# Table of calculated net spin moment per atom and work function: films with (110) faces

The table collects the calculated net spin moment per atom and work function of 10 films with (110) faces, obtained with r2SCAN as implemented in the unnamed code. Prior to these calculations, the structures were relaxed with PBEsol.

| crystal | crystal structure | film | net moment per atom (μB) | work function (eV) |
|---|---|---|---|---|
| FeNi(110) | P4/mmm | 8.7 Å | 1.8 | 4.61 |
| GdCd(110) | CsCl type | 5.3 Å | 4.0 | 3.43 |
| MnCo2Si(110) | – | 8 Å, Co at the surface | 1.3 | 4.63 |
| CoNiPd2(110) | – | 8 Å, Co at the surface | 0.9 | 4.76 |
| Eu3Y2O5(110) | – | 9 Å, Y at the surface | 2.3 | 3.44 |
| CoCu2(110) | I4/mmm | 3.5 Å | 0.6 | 4.72 |
| MnFeCo2Ni2Pt2(110) | – | 8 Å, Fe at the surface | 1.6 | 5.02 |
| GdS(110) | rock salt | 3.9 Å | 3.9 | 3.15 |
| EuO(110) | rock salt | 3.5 Å | 3.5 | 2.26 |
| NiPd(110) | P4/mmm | 5.6 Å | 0.6 | 4.84 |

The net spin moment per atom of GdCd(110) is 4.0 μB, that of Eu3Y2O5(110) is 2.3 μB, although their work functions are close, at 3.43 eV and 3.44 eV. In most cases, the net spin moment per atom is smaller where the work function is larger. One deviation is seen for MnFeCo2Ni2Pt2(110) compared with CoCu2(110): the work function is larger for MnFeCo2Ni2Pt2(110) (5.02 eV) than for CoCu2(110) (4.72 eV), whereas the net spin moment per atom of MnFeCo2Ni2Pt2(110) (1.6 μB) is larger than that of CoCu2(110) (0.6 μB).